Sheets that contain selenium compared by mean nearest-neighbour distance and band gap

The table lists mean nearest-neighbour distance and band gap for 7 sheets that contain selenium. All values were calculated with WC in Quantum ESPRESSO 7.5.

```json
[
  {"crystal": "SbAsTe2Se", "mean nearest-neighbour distance (Å)": 2.87, "band gap (eV)": 0.724},
  {"crystal": "Al2SeS", "mean nearest-neighbour distance (Å)": 2.38, "band gap (eV)": 1.990},
  {"crystal": "Ga2SeS", "mean nearest-neighbour distance (Å)": 2.40, "band gap (eV)": 2.280},
  {"crystal": "In2SeS", "mean nearest-neighbour distance (Å)": 2.58, "band gap (eV)": 1.729},
  {"crystal": "ScSbTe2Se", "mean nearest-neighbour distance (Å)": 2.87, "band gap (eV)": 0.795},
  {"crystal": "Mo3TeSe5", "mean nearest-neighbour distance (Å)": 2.54, "band gap (eV)": 1.443},
  {"crystal": "BiSbTe2Se", "mean nearest-neighbour distance (Å)": 3.00, "band gap (eV)": 0.694}
]
```

Sorting by mean nearest-neighbour distance roughly reverses the order by band gap. The crystals with a larger mean nearest-neighbour distance mostly show a smaller band gap. Not every pair fits. For Ga2SeS, the mean nearest-neighbour distance is 2.40 Å, larger than the 2.38 Å of Al2SeS. Its band gap of 2.280 eV is larger than the 1.990 eV of Al2SeS. The band gap spans from 0.694 eV for BiSbTe2Se to 2.280 eV for Ga2SeS.